### Table of density and lattice parameter c for crystals of space group I-42d that contain selenium

This table gives 9 crystals of space group I-42d that contain selenium with their density and lattice parameter c, calculated in the unnamed plane-wave code with r2SCAN+D3(BJ)-ATM.

```
crystal	density (g/cm³)	c (Å)
MgCdSe2	4.50	12.044
InAgSe2	5.70	11.819
InCuSe2	5.75	11.624
GaAuSe2	7.27	11.171
GaCuSe2	5.61	11.055
AlCuSe2	4.83	11.006
GaAgSe2	5.67	10.938
LiGaSe2	4.24	10.792
CuBSe2	5.77	9.637
```

Here density says little about lattice parameter c.